## Results for hydrogen-doped crystals: substitution energy and maximum gap near the Fermi level

This table gives calculated values of the substitution energy and maximum gap near the Fermi level for 11 hydrogen-doped crystals. All calculations were carried out with PBEsol in GPAW 26.7.0.

```
crystal     crystal structure                                                              defect  substitution energy (eV)  max. gap near the Fermi level (eV)
MgF2                   rutile                                           H-doped, cell of 24 atoms                      5.07                               5.883
Mg2ZnO3                I4/mmm                                           H-doped, cell of 30 atoms                      5.67                               3.155
GeO2                   P3_121                                           H-doped, cell of 27 atoms                      3.87                               2.126
SrTiO3                 P4/mbm                                           H-doped, cell of 30 atoms                      4.02                               2.069
Ba3ZrSn2O9             P4/mmm                                           H-doped, cell of 30 atoms                      4.07                               1.871
CaCrF4                 I4/mcm                                           H-doped, cell of 24 atoms                      4.47                               1.558
GeSn3O8                  Immm                                           H-doped, cell of 24 atoms                      4.14                               1.392
VPbO3                    P4mm                                           H-doped, cell of 30 atoms                      3.74                               1.279
Na2Mn3O7                  P-1                                           H-doped, cell of 24 atoms                      3.55                               0.476
VF2                  P4_2/mnm  H-doped, +0.5% biaxial strain in the (001) plane, cell of 24 atoms                      4.05                               0.435
WMoO6                    P4mm                                           H-doped, cell of 32 atoms                      2.76                               0.252
```

As the substitution energy becomes higher, the maximum gap near the Fermi level mostly becomes larger too, with some exceptions. H-doped GeSn3O8 and H-doped GeO2 go against this tendency. The substitution energy is higher for H-doped GeSn3O8 (4.14 eV) than for H-doped GeO2 (3.87 eV), whereas the maximum gap near the Fermi level of H-doped GeSn3O8, 1.392 eV, is smaller than that of H-doped GeO2, 2.126 eV. H-doped CaCrF4 and H-doped SrTiO3 also go against the trend. The substitution energy of H-doped CaCrF4 is higher than that of H-doped SrTiO3 (4.47 eV and 4.02 eV respectively), but the maximum gap near the Fermi level of H-doped CaCrF4, at 1.558 eV, is smaller than the 2.069 eV found for H-doped SrTiO3. The maximum gap near the Fermi level ranges from 0.252 eV for H-doped WMoO6 to 5.883 eV for H-doped MgF2.

All defects are neutral, and their energies refer to atoms exchanged with the pure elements.